## Results for crystals that contain arsenic: elastic constant C12 and mean nearest-neighbour distance

For 11 crystals that contain arsenic, the elastic constant C12 and mean nearest-neighbour distance were calculated with rVV10 using the unnamed code. The results are tabulated below.

\begin{tabular}{lrr}
\hline
crystal & C12 (GPa) & mean nearest-neighbour distance (Å) \\
\hline
B3AsN2 (P6\_3/mmc) & 256 & 1.68 \\
MgAsSe3 (R-3) & 24 & 2.46 \\
GaAsP2Se6 (R3) & 34 & 2.39 \\
AsTeI (P3m1) & 18 & 2.94 \\
CdAsSe3 (R-3) & 30 & 2.47 \\
PbAs2Te2S2 (R-3m) & 24 & 2.86 \\
As2Te2Se (R-3m) & 21 & 2.87 \\
Bi5AsTe3Se3 (P3m1) & 23 & 3.04 \\
ZnAl2SiAs4 (I-42m) & 46 & 2.44 \\
MoAsBr (P-6m2) & 59 & 2.66 \\
ZnGa2SiAs4 (I-42m) & 42 & 2.44 \\
\hline
\end{tabular}

The elastic constant C12 mostly fell as the mean nearest-neighbour distance rose across the table. MoAsBr (mean nearest-neighbour distance 2.66 Å, elastic constant C12 59 GPa) and GaAsP2Se6 (mean nearest-neighbour distance 2.39 Å, elastic constant C12 34 GPa) did not fit: the crystal with the larger mean nearest-neighbour distance had the higher elastic constant C12. Across the table, the elastic constant C12 ranged from 18 GPa for AsTeI to 256 GPa for B3AsN2.